The table below lists mean nearest-neighbour distance, density of states near the Fermi level and band gap for 12 sheets that contain tin. All values were calculated at the PBEsol level with GPAW.

| crystal | mean nearest-neighbour distance (Å) | DOS within 0.2 eV of the Fermi level (states/eV per atom) | band gap (eV) |
|---|---|---|---|
| HfSnSe2S2 | 2.598 | 0.18 | 0.000 |
| GeSnTe4 | 2.823 | 0.58 | 0.000 |
| MoSnTe2S2 | 2.533 | 0.43 | 0.000 |
| WSnTe4 | 2.761 | 0.60 | 0.000 |
| CdSnS3 | 2.540 | 0.32 | 0.000 |
| ZrSnSe4 | 2.681 | 0.20 | 0.000 |
| SnCl5 | 2.608 | 0.75 | 0.000 |
| MoSnTeSe3 | 2.589 | 0.40 | 0.000 |
| TiSnTeS3 | 2.489 | 0.20 | 0.000 |
| MoSnTe4 | 2.795 | 0.68 | 0.000 |
| Zr2SnTeSe3S2 | 2.627 | 0.20 | 0.000 |
| MoSnSe2S2 | 2.468 | 0.61 | 0.000 |

No clear relation between the density of states near the Fermi level and the mean nearest-neighbour distance is apparent in this table.